## Elastic constant C11, minimum optical phonon frequency and elastic constant C44 of crystals that contain silicon

Here you find 9 crystals that contain silicon with their elastic constant C11, minimum optical phonon frequency and elastic constant C44, all calculated with MACE-MPA-0 using MACE 0.3.16.

| crystal | C11 (GPa) | min. optical phonon at Γ (cm⁻¹) | C44 (GPa) |
|---|---|---|---|
| Pt4SiGe (P-6m2) | 190.0 | -161.51 | 29.2 |
| Co2PtSi6 (P-3m1) | 245.6 | 60.95 | 47.9 |
| Si5Sn (P3m1) | 127.2 | 73.59 | 30.8 |
| NiRuSiGe (P4mm) | 319.9 | 84.56 | 23.4 |
| Li2CdSiS4 (I-4) | 59.7 | 86.41 | 25.6 |
| HfTiV2Si4 (R3m) | 174.1 | 94.66 | 49.9 |
| TaSi2BiO8 (I-4m2) | 315.6 | 113.23 | 56.8 |
| Fe4Si3Sn (R3) | 270.0 | 127.42 | 84.0 |
| TiVSiC (R3m) | 277.0 | 159.77 | 65.9 |

Crystals with a higher minimum optical phonon frequency mostly have a higher elastic constant C44 as well. Among the exceptions I count Li2CdSiS4 and Co2PtSi6. Here the crystal with the higher minimum optical phonon frequency, Li2CdSiS4 (86.41 cm⁻¹ against 60.95 cm⁻¹), has the lower elastic constant C44 (25.6 GPa against 47.9 GPa).

If a frequency in this table is negative, read it as imaginary. I treat an imaginary frequency as a sign that the structure is not stable in the form given here.